Drude plasma energy and mean nearest-neighbour distance in a set of crystals of two elements

Here are 8 crystals of two elements. The columns show Drude plasma energy and mean nearest-neighbour distance. These are calculated values. The method is PBEsol, and the program is VASP.

```json
[
  {"crystal": "AlPb (P4/mmm)", "Drude plasma energy (eV)": 10.45, "mean nearest-neighbour distance (Å)": 3.1907},
  {"crystal": "PtRh3 (I4/mmm)", "Drude plasma energy (eV)": 8.96, "mean nearest-neighbour distance (Å)": 2.6955},
  {"crystal": "AuGe2 (fluorite)", "Drude plasma energy (eV)": 7.72, "mean nearest-neighbour distance (Å)": 2.6843},
  {"crystal": "AgPt5 (P4/mmm)", "Drude plasma energy (eV)": 6.07, "mean nearest-neighbour distance (Å)": 2.7636},
  {"crystal": "In3Pt2 (P-3m1)", "Drude plasma energy (eV)": 5.23, "mean nearest-neighbour distance (Å)": 2.7261},
  {"crystal": "RuP2 (Immm)", "Drude plasma energy (eV)": 5.18, "mean nearest-neighbour distance (Å)": 2.3642},
  {"crystal": "NbSi2 (Fddd)", "Drude plasma energy (eV)": 3.88, "mean nearest-neighbour distance (Å)": 2.5450},
  {"crystal": "CrAl2 (P6/mmm)", "Drude plasma energy (eV)": 3.63, "mean nearest-neighbour distance (Å)": 2.4973}
]
```

The top value of the Drude plasma energy belongs to AlPb: 10.45 eV. The bottom value belongs to CrAl2: 3.63 eV. The Drude plasma energy and the mean nearest-neighbour distance tend to rise together. A higher Drude plasma energy usually comes with a larger mean nearest-neighbour distance. Some crystals may not follow. PtRh3 and AgPt5 break this trend. PtRh3 has the higher Drude plasma energy of the two, 8.96 eV against 6.07 eV. Yet its mean nearest-neighbour distance is smaller: 2.6955 Å against 2.7636 Å. A further exception follows. For AuGe2, the Drude plasma energy is 7.72 eV. For In3Pt2, it is 5.23 eV. So AuGe2 has the higher Drude plasma energy. But the mean nearest-neighbour distance of AuGe2 is smaller, at 2.6843 Å against 2.7261 Å for In3Pt2.